Listed here are 11 films with (001) faces together with their surface energy and mean nearest-neighbour distance. The values come from MACE-MPA-0+D3(BJ) calculations run in MACE.

<table>
<tr><th>crystal</th><th>crystal structure</th><th>film</th><th>surface energy (J/m²)</th><th>mean nearest-neighbour distance (Å)</th></tr>
<tr><td>AgCl(001)</td><td>rock salt</td><td>8.4 Å</td><td>0.371</td><td>2.75</td></tr>
<tr><td>CdSb(001)</td><td>Pbca</td><td>8.5 Å</td><td>0.496</td><td>2.82</td></tr>
<tr><td>Na2S(001)</td><td>Pnma</td><td>12.5 Å</td><td>0.688</td><td>2.71</td></tr>
<tr><td>TiGe2O6(001)</td><td>C2</td><td>17.3 Å</td><td>0.725</td><td>1.76</td></tr>
<tr><td>SrSi2(001)</td><td>P4_132</td><td>8.1 Å</td><td>0.991</td><td>2.64</td></tr>
<tr><td>AgP2(001)</td><td>P2_1/c</td><td>3.6 Å</td><td>1.014</td><td>2.25</td></tr>
<tr><td>ZrO2(001)</td><td>P2_1/c</td><td>5.2 Å</td><td>1.269</td><td>2.00</td></tr>
<tr><td>LaLuO3(001)</td><td>Pnma</td><td>8.7 Å</td><td>1.454</td><td>2.19</td></tr>
<tr><td>SiGeN2O(001)</td><td>P2_1</td><td>19.2 Å</td><td>1.641</td><td>1.70</td></tr>
<tr><td>Al2Ga2SiO8(001)</td><td>C2/m</td><td>22.4 Å</td><td>1.715</td><td>1.79</td></tr>
<tr><td>Al2O3(001)</td><td>C2/m</td><td>16.4 Å</td><td>1.750</td><td>1.78</td></tr>
</table>

As a rule, the mean nearest-neighbour distance is smaller where the surface energy is higher, though the trend is not strict. One exception is LaLuO3(001). Its surface energy of 1.454 J/m² is higher than the 0.725 J/m² of TiGe2O6(001), but its mean nearest-neighbour distance, 2.19 Å, is larger than that of TiGe2O6(001), 1.76 Å.